Crystals of three elements: calculated maximum zone-centre phonon frequency without LO shift, elastic constant C33, elastic constant C44 and elastic constant C13

The table lists the maximum zone-centre phonon frequency without LO shift, elastic constant C33, elastic constant C44 and elastic constant C13 of 11 crystals of three elements, calculated with LDA in GPAW.

```
crystal	structure	max. phonon at Γ, no LO shift (cm⁻¹)	C33 (GPa)	C44 (GPa)	C13 (GPa)
BaMg2Bi2	P-3m1	229	65	27.5	23.1
ZnCdTe2	P-4m2	179	70	27.5	43.1
GaInSb2	P-4m2	208	75	32.9	39.8
LiAlS2	R-3m	474	111	39.1	26.2
Cd2SnS3	P-3m1	259	116	40.3	64.2
Al2AsP	R3m	423	160	38.8	44.3
ScTaO4	I-4m2	689	201	32.0	131.9
InBP2	P-4m2	644	211	72.7	76.0
KNbO2	P6_3/mmc	679	326	84.7	66.8
Y2InN3	P-3m1	575	329	87.3	102.6
B2PN	R3m	1011	643	187.7	83.7
```

Crystals with a higher elastic constant C33 tend to have a higher maximum zone-centre phonon frequency without LO shift. The tendency does not hold for Y2InN3 relative to ScTaO4: with 329 GPa against 201 GPa, Y2InN3 has the higher elastic constant C33, but its maximum zone-centre phonon frequency without LO shift of 575 cm⁻¹ is lower than that of ScTaO4, 689 cm⁻¹.